### Maximum shift of a host atom, defect formation energy and outward shift of the neighbours of point defects in crystals that contain niobium

The following table reports the maximum shift of a host atom, defect formation energy and outward shift of the neighbours of 7 point defects in crystals that contain niobium. All values were computed at the PBE level with VASP 6.6.1.

```
crystal,crystal structure,defect,max. shift of a host atom (Å),defect formation energy (eV),mean outward shift of neighbours (Å)
TaNbO5,C2/m,"O vacancy (site 3 of 4), cell of 27 atoms",1.22,4.813,0.3
NbCr2,cubic Laves,"Nb vacancy, cell of 23 atoms",0.08,4.013,0.0
Nb4GaSe8,F-43m,"Ga-on-Nb antisite, cell of 26 atoms",0.15,1.428,0.0
NbPS,Immm,"P vacancy, cell of 29 atoms",0.27,1.373,0.0
NbMoN2,P-6m2,"N vacancy, cell of 35 atoms",0.09,0.503,0.0
TaNbCo6,P4/mmm,"Nb-on-Ta antisite, cell of 32 atoms",0.00,0.237,0.0
TaNb2AlW4,P4/mmm,"W-on-Al antisite, cell of 32 atoms",0.06,-1.036,0.0
```

There is a tendency for the defect formation energy to increase along with the maximum shift of a host atom: crystals with a larger maximum shift of a host atom mostly have a higher defect formation energy. Not all crystals follow this pattern. The maximum shift of a host atom is larger for the P vacancy in NbPS (0.27 Å) than for the Nb vacancy in NbCr2 (0.08 Å), whereas the defect formation energy of the P vacancy in NbPS (1.373 eV) is lower than that of the Nb vacancy in NbCr2 (4.013 eV). Of all entries, the O vacancy in TaNbO5 shows the highest defect formation energy, 4.813 eV, and the W-on-Al antisite in TaNb2AlW4 the lowest, −1.036 eV.